Listed here are the density and effective hole mass of 8 crystals that contain silver. Each value was computed with PBE in Quantum ESPRESSO 7.5.

| crystal | structure | density (g/cm³) | hole mass (mₑ) |
|---|---|---|---|
| Cs2CuAgO2 | C2/m | 4.420 | 0.886 |
| Ag6BiSbSe6 | R3 | 6.687 | 0.474 |
| CuAg2TeS3I | Cm | 5.155 | 0.803 |
| Li4AgCl5 | I4/mmm | 2.782 | 0.601 |
| Li3AgO3 | P4_2/mnm | 3.857 | 1.734 |
| Li7AgO4 | R-3m | 2.377 | 2.101 |
| AlAgTe2 | I-42d | 5.134 | 0.247 |
| NaAg4I5 | C2/m | 5.979 | 0.538 |

The effective hole mass and the density tend to run opposite. A larger effective hole mass usually comes with a lower density. This does not hold for Cs2CuAgO2 and Li4AgCl5. Cs2CuAgO2 has the larger effective hole mass of the two, 0.886 mₑ against 0.601 mₑ. Its density of 4.420 g/cm³ is higher than the 2.782 g/cm³ of Li4AgCl5. Ag6BiSbSe6 has the highest density in the table, 6.687 g/cm³. Li7AgO4 has the lowest density, 2.377 g/cm³.